**Minimum direct gaps for a set of crystals of space group P-6m2**

This table gives the minimum direct gaps of 7 crystals of space group P-6m2. The figures were calculated, using LDA (VWN) within FLEUR MaX-R8.1. We take the structures as relaxed with r2SCAN+D3(BJ), a separate method from the one behind the tabulated values. Bear in mind that the mean atomic mass is a property of the formula alone and not an output of the calculations.

```
crystal,minimum direct gap (eV),mean atomic mass (u)
GeSiC2,1.644,31.18
WMoS4,1.490,68.01
GaSe,0.732,74.35
InSe,0.178,96.90
MoTeSe,0.567,100.84
WMoTe2Se2,0.432,115.49
InTe,0.152,121.21
```

The largest minimum direct gap in the table belongs to GeSiC2, at 1.644 eV, and the smallest to InTe, at 0.152 eV. The minimum direct gap and the mean atomic mass tend to move in opposite directions: a larger minimum direct gap mostly goes with a lower mean atomic mass. One case running against this is MoTeSe, whose minimum direct gap (0.567 eV) exceeds that of InSe (0.178 eV) while its mean atomic mass (100.84 u) is higher than that of InSe (96.90 u). Averaged over the 3 crystals that contain tellurium, the minimum direct gap is 0.384 eV. For the remaining crystals it is 1.011 eV.